# The mean nearest-neighbour distance and effective hole mass of crystals of space group Cm

The table below holds the mean nearest-neighbour distance and effective hole mass of 14 crystals of space group Cm. All values were calculated with PBE in VASP 6.6.1.

```
crystal,mean nearest-neighbour distance (Å),hole mass (mₑ)
AlGa3In2N6,1.968,0.3
MgZnAl4O8,1.910,4.0
Zn4SeS3,2.368,0.3
Ga5AsP4,2.392,0.2
Sc2AlGaB2N6,1.734,1.0
Al8SbP7,2.395,0.3
Mg2Cd6Se5S3,2.578,0.3
ScFeBi2O6,2.000,2.0
Al3SbAs2,2.517,0.2
Al6Ga2As7P,2.457,0.2
Al2GaBP4,2.205,0.5
Cd2SeS,2.601,0.2
Sc3GaInN5,2.210,0.5
Ga3InN4,1.990,0.3
```

Where the effective hole mass is larger, the mean nearest-neighbour distance is mostly smaller. The tendency does not hold for Mg2Cd6Se5S3 and Ga5AsP4: the effective hole mass of Mg2Cd6Se5S3 is larger (0.3 mₑ against 0.2 mₑ), but its mean nearest-neighbour distance, 2.578 Å, is larger than that of Ga5AsP4, 2.392 Å. In the table, the largest mean nearest-neighbour distance belongs to Cd2SeS (2.601 Å) and the smallest mean nearest-neighbour distance to Sc2AlGaB2N6 (1.734 Å).

Some of these crystals exist only on paper, and calculations of this kind cannot show whether all of them can be made.